## Crystals that contain hafnium and their calculated mean nearest-neighbour distance, elastic constant C13, Debye temperature and elastic constant C33

Below are the mean nearest-neighbour distance, elastic constant C13, Debye temperature and elastic constant C33 of 11 crystals that contain hafnium. All values were calculated at the PET-MAD-S 1.6 level with UPET 0.3.1.

```json
[
  {"crystal": "HfTi2CN2", "structure": "I4/mmm", "mean nearest-neighbour distance (Å)": 2.128, "C13 (GPa)": 108, "elastic Debye temperature (K)": 666.7, "C33 (GPa)": 585},
  {"crystal": "HfNb2Mo3N6", "structure": "P3m1", "mean nearest-neighbour distance (Å)": 2.205, "C13 (GPa)": 205, "elastic Debye temperature (K)": 659.5, "C33 (GPa)": 618},
  {"crystal": "HfTi2N3", "structure": "I4/mmm", "mean nearest-neighbour distance (Å)": 2.103, "C13 (GPa)": 96, "elastic Debye temperature (K)": 632.1, "C33 (GPa)": 474},
  {"crystal": "Hf2NbVN4", "structure": "P-6m2", "mean nearest-neighbour distance (Å)": 2.182, "C13 (GPa)": 102, "elastic Debye temperature (K)": 613.9, "C33 (GPa)": 611},
  {"crystal": "Zr2HfCN2", "structure": "P3m1", "mean nearest-neighbour distance (Å)": 2.285, "C13 (GPa)": 128, "elastic Debye temperature (K)": 575.8, "C33 (GPa)": 366},
  {"crystal": "Zr4HfN5", "structure": "R-3m", "mean nearest-neighbour distance (Å)": 2.280, "C13 (GPa)": 145, "elastic Debye temperature (K)": 567.9, "C33 (GPa)": 340},
  {"crystal": "ZrHfCN", "structure": "P3m1", "mean nearest-neighbour distance (Å)": 2.268, "C13 (GPa)": 97, "elastic Debye temperature (K)": 537.9, "C33 (GPa)": 501},
  {"crystal": "Hf2Mo2CN3", "structure": "R-3m", "mean nearest-neighbour distance (Å)": 2.214, "C13 (GPa)": 142, "elastic Debye temperature (K)": 523.7, "C33 (GPa)": 424},
  {"crystal": "HfMoC", "structure": "P3m1", "mean nearest-neighbour distance (Å)": 2.182, "C13 (GPa)": 129, "elastic Debye temperature (K)": 344.3, "C33 (GPa)": 419},
  {"crystal": "HfSiSe", "structure": "P4/nmm", "mean nearest-neighbour distance (Å)": 2.669, "C13 (GPa)": 65, "elastic Debye temperature (K)": 330.2, "C33 (GPa)": 64},
  {"crystal": "Hf2AlCu", "structure": "Heusler", "mean nearest-neighbour distance (Å)": 2.838, "C13 (GPa)": 113, "elastic Debye temperature (K)": 190.6, "C33 (GPa)": 127}
]
```

The highest Debye temperature in the table belongs to HfTi2CN2 (666.7 K), and the lowest to Hf2AlCu (190.6 K). Crystals with a higher Debye temperature tend to have a higher elastic constant C33 as well, although the trend is not strict. An exception is Zr2HfCN2: its Debye temperature (575.8 K) is higher than that of ZrHfCN (537.9 K), yet its elastic constant C33 (366 GPa) is lower than that of ZrHfCN (501 GPa). A mean Debye temperature of 597.2 K is found for the 8 crystals that contain nitrogen, compared with 288.4 K for the remainder.